Below are Poisson's ratio, longitudinal speed of sound, elastic constant C33 and elastic constant C44 of 12 crystals that contain molybdenum, all computed with r2SCAN in the unnamed plane-wave code.

| crystal | structure | Poisson's ratio | longitudinal speed of sound (km/s) | C33 (GPa) | C44 (GPa) |
|---|---|---|---|---|---|
| NbVMo | I4mm | 0.445 | 5.281 | 319.8 | 5.5 |
| TiTaMo | P3m1 | 0.344 | 5.063 | 260.9 | 90.2 |
| PtRhMo2 | P4mm | 0.343 | 5.431 | 405.2 | 91.5 |
| Nb2Mo3 | R-3m | 0.331 | 6.056 | 302.8 | 110.2 |
| NbMo2 | CdI2 type | 0.321 | 6.180 | 318.1 | 120.4 |
| TiTaAlMo | P4mm | 0.294 | 5.550 | 244.4 | 85.2 |
| NbMoSiC | P-6m2 | 0.288 | 7.339 | 333.0 | 198.8 |
| TiMoN | P3m1 | 0.276 | 7.649 | 443.1 | 102.4 |
| VMo3N4 | P-6m2 | 0.262 | 8.706 | 801.0 | 159.4 |
| TaMoC2 | P-6m2 | 0.260 | 7.143 | 834.2 | 159.9 |
| MoB | I4_1/amd | 0.225 | 8.466 | 584.0 | 227.8 |
| MoO3 | P4/nmm | 0.221 | 6.955 | 81.6 | 42.5 |

Crystals with a higher longitudinal speed of sound mostly have a lower Poisson's ratio. Compare TiMoN with MoO3. With 7.649 km/s, TiMoN has the higher longitudinal speed of sound (against 6.955 km/s), yet its Poisson's ratio of 0.276 is higher than the 0.221 of MoO3. The 4 crystals that contain niobium have a mean Poisson's ratio of 0.346. The others average 0.278.